**Computed density and effective electron mass for crystals that contain yttrium**

This memo reports the density and effective electron mass of 9 crystals that contain yttrium. All values were calculated with PBEsol using the unnamed code.

\begin{tabular}{lrrr}
\hline
crystal & structure & density (g/cm³) & electron mass (mₑ) \\
\hline
YScO3 & Pmn2\_1 & 5.284 & 0.694 \\
YAlO3 & I4/mcm & 5.451 & 0.630 \\
Y7ScO12 & Pm & 5.782 & 0.724 \\
LaY3Al4O12 & Im-3m & 5.782 & 0.473 \\
Y5Sc3In4N12 & I-4m2 & 6.408 & 0.224 \\
Y4AlGaIn4N10 & Pm & 6.976 & 0.188 \\
La2LuYO6 & Pm & 7.368 & 1.294 \\
LaLu2YO6 & P4/mmm & 7.697 & 0.705 \\
Lu4Y2O9 & R3 & 8.872 & 0.441 \\
\hline
\end{tabular}

Within this set of crystals, the density shows no evident dependence on the effective electron mass. Separating the 3 crystals that contain lanthanum from the rest gives mean effective electron masses of 0.824 mₑ and 0.483 mₑ, respectively.